This table lists volume per atom, elastic constant C12 and Poisson's ratio for 14 crystals that contain oxygen. All values were calculated with MACE-MPA-0 in MACE 0.3.16.

| crystal | volume per atom (Å³) | C12 (GPa) | Poisson's ratio |
|---|---|---|---|
| CsLiBi2O6 (R3) | 15.69 | 15.8 | 0.18 |
| Ba2CaWO6 (Fm-3m) | 15.47 | 58.8 | 0.26 |
| CdBi2O6 (P4_2/mnm) | 14.68 | 85.3 | 0.32 |
| CeYO3 (P3m1) | 14.67 | 122.2 | 0.37 |
| CrBiO3 (R32) | 13.43 | 142.9 | 0.37 |
| Ba2AlSbO6 (P4/mmm) | 13.37 | 88.9 | 0.23 |
| MgZn8CdO10 (P3m1) | 12.79 | 99.9 | 0.36 |
| Ta2InCuO6 (R32) | 12.64 | 36.8 | 0.32 |
| Ca2TiReO6 (Fm-3m) | 12.13 | 112.5 | 0.34 |
| ScTi2BiO6 (R3) | 12.06 | 133.8 | 0.37 |
| NbO2 (Pa-3) | 11.24 | 202.3 | 0.39 |
| LiMg6InO8 (P4/mmm) | 10.12 | 101.0 | 0.23 |
| Ca2SiGeO6 (Fm-3m) | 10.05 | 115.7 | 0.19 |
| VSiO4 (I4_1md) | 9.13 | 71.6 | 0.28 |

A higher Poisson's ratio tends to go with a higher elastic constant C12. Ta2InCuO6 and Ca2SiGeO6 run against this tendency. The Poisson's ratio of Ta2InCuO6 is higher, at 0.32 against 0.19. Yet its elastic constant C12 is lower, at 36.8 GPa against 115.7 GPa. The elastic constant C12 ranges from 15.8 GPa for CsLiBi2O6 to 202.3 GPa for NbO2.